Table of formation energy, band gap and mean nearest-neighbour distance for crystals of space group R3m that contain oxygen

Calculations with r2SCAN in the unnamed plane-wave code gave the formation energy, band gap and mean nearest-neighbour distance of 14 crystals of space group R3m that contain oxygen shown in the table.

```
crystal      formation energy (eV/atom)  band gap (eV)  mean nearest-neighbour distance (Å)
HgSiSnO                          -0.163           0.00                                 2.22
ZrHf2SnO8                        -3.175           3.42                                 2.19
NaTiO2                           -2.643           0.00                                 2.13
HgSnCO                            0.051           0.00                                 2.09
ZnSnO2                           -1.219           0.00                                 2.06
LiTiO2                           -2.763           0.00                                 2.05
BaTi2PbO6                        -2.973           2.83                                 2.02
RbLiTaNbO6                       -2.752           3.02                                 2.00
AlInCdO4                         -2.123           1.56                                 1.99
CaTiO3                           -3.391           2.75                                 1.98
GaInCuO4                         -1.548           0.00                                 1.96
MgCd3SiSnO8                      -1.909           1.58                                 1.92
Mg3CdSiSnO8                      -2.420           2.61                                 1.88
TiSiO4                           -3.081           4.19                                 1.67
```

A higher formation energy mostly goes with a smaller band gap. MgCd3SiSnO8 and LiTiO2 do not follow this tendency. The formation energy of MgCd3SiSnO8 is higher (-1.909 eV/atom vs. -2.763 eV/atom), yet its band gap is larger than that of LiTiO2 (1.58 eV vs. 0.00 eV).